Data set: bulk modulus, Poisson's ratio and density of crystals that contain titanium

The table below gives calculated bulk modulus, Poisson's ratio and density for 10 crystals that contain titanium, obtained with PET-MAD-S 1.6 as implemented in UPET 0.3.1.

| crystal | structure | bulk modulus (GPa) | Poisson's ratio | density (g/cm³) |
|---|---|---|---|---|
| Ti2VMoN4 | Cm | 285 | 0.285 | 6.561 |
| Hf3TiMo2N6 | P-62m | 255 | 0.210 | 11.300 |
| ZrTi2MoC4 | P2/m | 254 | 0.239 | 6.316 |
| TiRu2W | P4/mmm | 214 | 0.314 | 12.323 |
| TiMoSiC | R3m | 180 | 0.265 | 5.940 |
| TiMo3 | P4/mmm | 160 | 0.294 | 8.811 |
| TiNb2Si6 | C222 | 154 | 0.158 | 5.196 |
| TiAl6Mo | Cmmm | 112 | 0.161 | 4.188 |
| TiZnTl2S4 | C2/m | 35 | 0.290 | 6.118 |
| TiTl2As2S6 | P-3 | 31 | 0.287 | 4.854 |

The values of density span from 4.188 g/cm³ (TiAl6Mo) up to 12.323 g/cm³ (TiRu2W). Crystals with a higher bulk modulus generally also have a higher density, although the pattern is not without exceptions. The trend does not hold for Ti2VMoN4 and TiRu2W. Although Ti2VMoN4 has the higher bulk modulus of the two (285 GPa versus 214 GPa), its density of 6.561 g/cm³ is lower than that of TiRu2W (12.323 g/cm³). The same holds for ZrTi2MoC4 compared with TiMo3: although the bulk modulus of ZrTi2MoC4 (254 GPa) is higher than that of TiMo3 (160 GPa), the density of ZrTi2MoC4 is lower, at 6.316 g/cm³ against 8.811 g/cm³. Hf3TiMo2N6 (255 GPa) and ZrTi2MoC4 (254 GPa) are almost matched in bulk modulus, yet their density differs noticeably, at 11.300 g/cm³ and 6.316 g/cm³ respectively.